The following 9 crystals of space group I-4 that contain sulfur are listed with their lattice parameter a and formation energy, as calculated in SIESTA 5.4.2 with PBEsol. Unlike the other values, the mean atomic mass is not computed. It is derived from the formula.

```
crystal    mean atomic mass (u)   a (Å)  formation energy (eV/atom)
Ga4Si2SeS                 55.76  5.6326                       -0.26
GaAuSnS4                  73.38  5.5156                       -0.39
Ga2AgAuS4                 71.57  5.6629                       -0.46
GaInCu2S4                 54.98  5.3951                       -0.61
Ga2HgS4                   66.90  5.5228                       -0.66
LiGaSnS4                  46.23  5.5512                       -0.77
ScPS4                     34.03  5.9108                       -0.96
YPS4                      41.35  6.1676                       -0.99
LaPS4                     49.69  7.1313                       -1.09
```

The largest lattice parameter a belongs to LaPS4, at 7.1313 Å. The smallest belongs to GaInCu2S4, at 5.3951 Å. Lattice parameter a and formation energy tend to move in opposite directions: where lattice parameter a is larger, formation energy is mostly lower. One exception: Ga4Si2SeS, with lattice parameter a 5.6326 Å, has a formation energy of -0.26 eV/atom, while GaInCu2S4, with lattice parameter a 5.3951 Å, has -0.61 eV/atom. So Ga4Si2SeS has the larger lattice parameter a but its formation energy is higher.